Calculated formation energy, lattice parameter a and maximum zone-centre phonon frequency without LO shift for crystals of space group Imma

We calculated formation energy, lattice parameter a and maximum zone-centre phonon frequency without LO shift for 6 crystals of space group Imma with PBE, using the unnamed code, and put the results in the table below. The mean atomic mass is fixed by the formula alone and isn't an output of the calculations.

| crystal | formation energy (eV/atom) | a (Å) | max. phonon at Γ, no LO shift (cm⁻¹) | mean atomic mass (u) |
|---|---|---|---|---|
| ZrSnS4 | -0.90 | 7.40 | 315.3 | 56.36 |
| HfSnS4 | -0.92 | 7.34 | 321.0 | 70.91 |
| TiSnS4 | -0.77 | 6.98 | 341.7 | 49.14 |
| VSnS4 | -0.54 | 6.64 | 320.0 | 49.65 |
| Al3O4 | -2.53 | 5.57 | 650.6 | 20.71 |
| YAlO3 | -3.27 | 5.25 | 733.8 | 32.78 |

YAlO3 has the highest maximum zone-centre phonon frequency without LO shift here, 733.8 cm⁻¹. At the other end is ZrSnS4, with 315.3 cm⁻¹. Maximum zone-centre phonon frequency without LO shift and lattice parameter a mostly pull in opposite directions in this table.

HfSnS4 and VSnS4 don't follow the trend. The maximum zone-centre phonon frequency without LO shift of HfSnS4 is 321.0 cm⁻¹, that of VSnS4 320.0 cm⁻¹, yet HfSnS4 has the larger lattice parameter a: 7.34 Å against 6.64 Å. In the series TiSnS4 341.7 cm⁻¹, ZrSnS4 315.3 cm⁻¹, HfSnS4 321.0 cm⁻¹, only one element changes down its group, but maximum zone-centre phonon frequency without LO shift goes up and down.